The formation energy, mean nearest-neighbour distance and density of crystals that contain tin

Calculated values of the formation energy, mean nearest-neighbour distance and density are given below for 6 crystals that contain tin. They were obtained with vdW-DF-cx, using VASP.

| crystal | formation energy (eV/atom) | mean nearest-neighbour distance (Å) | density (g/cm³) |
|---|---|---|---|
| Sn2PbP2 (P-4m2) | 0.075 | 2.815 | 6.85 |
| SiSn (R-3m) | 0.230 | 2.551 | 4.52 |
| InCu4Sn (F-43m) | -0.006 | 2.659 | 8.98 |
| BaMn2Sn2 (I4/mmm) | -0.170 | 2.868 | 6.57 |
| Pd2SnBi (P-6m2) | -0.408 | 2.765 | 10.68 |
| SiSn (CsCl type) | 0.359 | 3.002 | 5.85 |

Crystals with a higher formation energy tend to have a lower density. An exception is provided by Sn2PbP2 and BaMn2Sn2. The formation energy is higher for Sn2PbP2, at 0.075 eV/atom compared with -0.170 eV/atom, yet the density of Sn2PbP2 is higher, at 6.85 g/cm³ compared with 6.57 g/cm³. At one end of the range lies Pd2SnBi, with a density of 10.68 g/cm³, and at the other end lies SiSn (R-3m), with a density of 4.52 g/cm³.